### Shear modulus and bulk modulus of crystals that contain mercury

The shear modulus and bulk modulus of 20 crystals that contain mercury were calculated with GPAW 26.7.0 at the r2SCAN level and are collected in the table.

```
crystal,structure,shear modulus (GPa),bulk modulus (GPa)
HgTe,P3_221,10.91,15.0
Cu2HgI4,I-42m,8.79,19.8
LiGaHg2Te4,I-4,14.33,34.4
LiHg,CsCl type,18.24,35.9
HgCdTe2,P3m1,13.72,40.2
HgTe,zinc blende,13.72,40.3
GaAuHg2Te4,I-4,16.55,46.1
Zn2HgTe2S,P3m1,19.30,49.7
Zn2HgTe2Se,I-4m2,21.19,50.2
MgCdHgSe3,P3m1,15.10,50.4
Hg3Se2S,I-4m2,13.43,52.3
ZnHgSe2,P3m1,19.17,54.9
GaAgHg2Se2S2,Fmm2,15.35,57.7
HgS,P6_3mc,14.07,57.9
MgHg2S3,P3m1,15.99,58.0
AlCuHg2Se4,I-4,20.40,59.2
Zn3HgSe4,P-4m2,24.62,61.3
Zn2Hg2SeS3,P3m1,21.38,61.4
Zn2Hg2SeS3,Pmm2,21.83,64.8
Zn3HgSe2S2,P3m1,25.77,65.4
```

Zn3HgSe2S2 has the highest bulk modulus in the table (65.4 GPa), and HgTe (P3_221) the lowest bulk modulus (15.0 GPa). The bulk modulus generally follows the shear modulus: where one is higher, the other is usually higher. One exception is LiHg, whose shear modulus of 18.24 GPa is higher than the 13.43 GPa of Hg3Se2S, whilst its bulk modulus, 35.9 GPa, is lower than 52.3 GPa. The tendency also fails for Zn2HgTe2S and HgS, where Zn2HgTe2S has the higher shear modulus, at 19.30 GPa against 14.07 GPa, while its bulk modulus of 49.7 GPa is lower than the 57.9 GPa of HgS. LiGaHg2Te4 and HgS have nearly the same shear modulus (14.33 GPa and 14.07 GPa) but clearly different bulk moduli (34.4 GPa and 57.9 GPa). The 10 crystals that contain selenium have a mean bulk modulus of 57.8 GPa, against 39.7 GPa for the rest. These calculations say nothing about whether every crystal here can be made, and some are known only on paper.